## Calculated bulk modulus and Young's modulus for crystals of space group C222

For 11 crystals of space group C222, bulk modulus and Young's modulus were calculated with MACE-MPA-0 using MACE 0.3.16. The results are listed below.

```
crystal	bulk modulus (GPa)	Young's modulus (GPa)
NiPdSn8	56.31	49
Al8CoNiIr2	75.89	128
Al8Cu2AgPt	113.88	90
MgZn8CuO10	123.31	100
TiSn3O8	141.41	134
Zr2HfTaO8	150.83	79
Nb2Al5Ga	160.33	273
Ti2NbVSi8	163.15	281
Nb2CrSi6	207.46	350
Al2B4PN5	216.10	300
Ta4Nb4SiCN4	260.02	164
```

Nb2CrSi6 has the highest Young's modulus, 350 GPa, and NiPdSn8 the lowest, 49 GPa. Crystals with a higher Young's modulus mostly have a higher bulk modulus as well.

Al8CoNiIr2 and Zr2HfTaO8 run against this tendency. Al8CoNiIr2 has the higher Young's modulus, 128 GPa against 79 GPa, yet its bulk modulus is lower: 75.89 GPa against 150.83 GPa. The same deviation appears for Ti2NbVSi8 and Ta4Nb4SiCN4. With 281 GPa against 164 GPa, the Young's modulus of Ti2NbVSi8 is higher. Its bulk modulus, 163.15 GPa, is nevertheless lower than that of Ta4Nb4SiCN4, 260.02 GPa. The 4 entries that contain niobium have an average Young's modulus of 267 GPa, compared with 126 GPa for all other entries.